### Computed density of states near the Fermi level and maximum atomic spin moment of films that contain boron

We look at 10 films that contain boron in this table. The density of states near the Fermi level and maximum atomic spin moment were calculated with PBEsol, using GPAW.

```json
[
  {"crystal": "CrB(001)", "crystal structure": "–", "film": "9 Å, Cr at the surface", "DOS within 0.2 eV of the Fermi level (states/eV per atom)": 0.76, "max. spin moment of an atom (μB)": 1.22},
  {"crystal": "Fe3NiB4(001)", "crystal structure": "–", "film": "8 Å, Ni at the surface", "DOS within 0.2 eV of the Fermi level (states/eV per atom)": 0.68, "max. spin moment of an atom (μB)": 1.71},
  {"crystal": "FeCoB2(100)", "crystal structure": "Pmn2_1", "film": "9.0 Å", "DOS within 0.2 eV of the Fermi level (states/eV per atom)": 0.61, "max. spin moment of an atom (μB)": 1.95},
  {"crystal": "FeNiB(010)", "crystal structure": "Ima2", "film": "5.0 Å", "DOS within 0.2 eV of the Fermi level (states/eV per atom)": 0.87, "max. spin moment of an atom (μB)": 2.58},
  {"crystal": "FeNi3B2(110)", "crystal structure": "Fmm2", "film": "3.6 Å", "DOS within 0.2 eV of the Fermi level (states/eV per atom)": 0.86, "max. spin moment of an atom (μB)": 2.41},
  {"crystal": "CrFeB2(010)", "crystal structure": "Pmc2_1", "film": "12.2 Å", "DOS within 0.2 eV of the Fermi level (states/eV per atom)": 0.71, "max. spin moment of an atom (μB)": 1.54},
  {"crystal": "FeCo2NiB4(010)", "crystal structure": "–", "film": "8 Å, Ni at the surface", "DOS within 0.2 eV of the Fermi level (states/eV per atom)": 0.66, "max. spin moment of an atom (μB)": 1.01},
  {"crystal": "Fe3CoB4(001)", "crystal structure": "–", "film": "8 Å, Co at the surface", "DOS within 0.2 eV of the Fermi level (states/eV per atom)": 0.70, "max. spin moment of an atom (μB)": 1.75},
  {"crystal": "MnCoMoB4(001)", "crystal structure": "–", "film": "12 Å, Mn at the surface", "DOS within 0.2 eV of the Fermi level (states/eV per atom)": 0.42, "max. spin moment of an atom (μB)": 1.03},
  {"crystal": "Fe3Ni5Pd2B10(010)", "crystal structure": "–", "film": "7 Å, Pd at the surface", "DOS within 0.2 eV of the Fermi level (states/eV per atom)": 0.44, "max. spin moment of an atom (μB)": 0.81}
]
```

Crystals with a larger maximum atomic spin moment tend to have a higher density of states near the Fermi level as well. Take FeCoB2(100) and CrB(001). The maximum atomic spin moment of FeCoB2(100) is larger, 1.95 μB against 1.22 μB. But its density of states near the Fermi level is lower, 0.61 states/eV per atom against 0.76 states/eV per atom. The highest density of states near the Fermi level belongs to FeNiB(010) (0.87 states/eV per atom). The lowest density of states near the Fermi level belongs to MnCoMoB4(001) (0.42 states/eV per atom). The maximum atomic spin moment of FeCo2NiB4(010) is 1.01 μB, that of MnCoMoB4(001) is 1.03 μB. These are close. Yet the density of states near the Fermi level is 0.66 states/eV per atom for FeCo2NiB4(010) and 0.42 states/eV per atom for MnCoMoB4(001).